# Point defects in crystals that contain zirconium: maximum shift of a host atom, gap between filled and empty levels and outward shift of the neighbours

Calculations with PBEsol, run in VASP 6.6.1, supplied the maximum shift of a host atom, gap between filled and empty levels and outward shift of the neighbours of the 7 point defects in crystals that contain zirconium collected in the table below.

<table>
<tr><th>crystal</th><th>crystal structure</th><th>defect</th><th>max. shift of a host atom (Å)</th><th>gap between filled and empty levels (eV)</th><th>mean outward shift of neighbours (Å)</th></tr>
<tr><td>Zr3HfO8</td><td>I-42m</td><td>Hf-on-Zr antisite (site 2 of 2), cell of 24 atoms</td><td>0.02</td><td>4.14</td><td>-0.02</td></tr>
<tr><td>Zr2HfTiO8</td><td>I-4</td><td>Hf-on-Zr antisite (4-fold site), cell of 24 atoms</td><td>0.02</td><td>3.35</td><td>-0.01</td></tr>
<tr><td>ZrHf2TiO8</td><td>Pm</td><td>Zr-on-Hf antisite (site 2 of 2), cell of 24 atoms</td><td>0.02</td><td>2.24</td><td>0.01</td></tr>
<tr><td>ZrTi2Pb3O9</td><td>Pm</td><td>Zr-on-Ti antisite (5-fold site), cell of 30 atoms</td><td>0.13</td><td>2.22</td><td>0.10</td></tr>
<tr><td>ZrTiO4</td><td>Pmc2_1</td><td>O vacancy (next to 2 Zr), cell of 23 atoms</td><td>0.54</td><td>0.09</td><td>-0.13</td></tr>
<tr><td>Sr2ZrTiO6</td><td>I4/m</td><td>O vacancy (6-fold site), cell of 29 atoms</td><td>0.07</td><td>0.00</td><td>0.06</td></tr>
<tr><td>ZrSe2</td><td>P2_1/c</td><td>Se vacancy (4-fold site), cell of 23 atoms</td><td>0.30</td><td>0.00</td><td>0.16</td></tr>
</table>

The 3 crystals in the table that contain hafnium have a mean maximum shift of a host atom of 0.02 Å, compared with 0.26 Å for the rest. In most cases, the crystals with the larger maximum shift of a host atom turn out to be the ones with the smaller gap between filled and empty levels. Not every crystal follows suit. Although the O vacancy in ZrTiO4 exceeds the O vacancy in Sr2ZrTiO6 in maximum shift of a host atom, with 0.54 Å against 0.07 Å, its gap between filled and empty levels of 0.09 eV is larger than that of the O vacancy in Sr2ZrTiO6, which is 0.00 eV.